Calculated density and volume per atom for crystals that contain bismuth

The table lists the density and volume per atom of 9 crystals that contain bismuth, calculated with PBE in the unnamed plane-wave code.

```
crystal    structure  density (g/cm³)  volume per atom (Å³)
TaBiO          P-6m2            12.35                  18.2
MoBi       rock salt            11.00                  23.0
BiC        CsCl type            10.58                  17.3
CoBiC         P4/nmm             9.39                  16.5
BiTe2    cubic Laves             8.31                  30.9
B2BiSb         P-4m2             7.47                  19.6
BiBr2         I4/mmm             6.28                  32.5
Ba3Bi2         P-3m1             5.79                  47.6
PbBiCl5           P1             4.10                  34.3
```

In most cases, a crystal with a higher density has a smaller volume per atom. Compared with CoBiC, TaBiO has the higher density (12.35 g/cm³ against 9.39 g/cm³) and still the larger volume per atom (18.2 Å³ against 16.5 Å³). TaBiO is denser than CoBiC although its volume per atom is larger. The reason is the higher mean atomic mass, 135.3 u against 93.3 u, since density is the mean atomic mass divided by the volume per atom. The largest volume per atom is found for Ba3Bi2 and the smallest for CoBiC, with 47.6 Å³ and 16.5 Å³.